In VASP, we ran mTASK calculations on 6 crystals that contain silicon. The table holds the resulting band gaps. For the structure relaxation, PBEsol was used, which is not the method behind the values shown here. The mean atomic mass follows from the formula of each crystal, so it is not a calculated result.

| crystal | band gap (eV) | mean atomic mass (u) |
|---|---|---|
| SiC2N4 (Pn-3m) | 5.81 | 15.4 |
| Li2ZnSiS4 (I-4) | 5.31 | 29.4 |
| ZnAg2SiS4 (I-4) | 3.35 | 54.7 |
| ZnCu2SiS4 (I-4) | 2.93 | 43.6 |
| ZnAu2SiS4 (I-4) | 1.88 | 77.0 |
| Zn2Cu4SiGeS8 (C2) | 1.66 | 46.4 |

The largest band gap in the table belongs to SiC2N4 and the smallest band gap to Zn2Cu4SiGeS8. Crystals with a larger band gap tend to have a lower mean atomic mass. ZnAg2SiS4 and ZnCu2SiS4 go against this tendency. The band gap is 3.35 eV for ZnAg2SiS4 and 2.93 eV for ZnCu2SiS4, so it is larger for ZnAg2SiS4, but the mean atomic mass of ZnAg2SiS4 is higher: 54.7 u compared with 43.6 u. Moving one element down its group does not shift the band gap in a single direction, as the series ZnCu2SiS4 2.93 eV, ZnAg2SiS4 3.35 eV, ZnAu2SiS4 1.88 eV shows.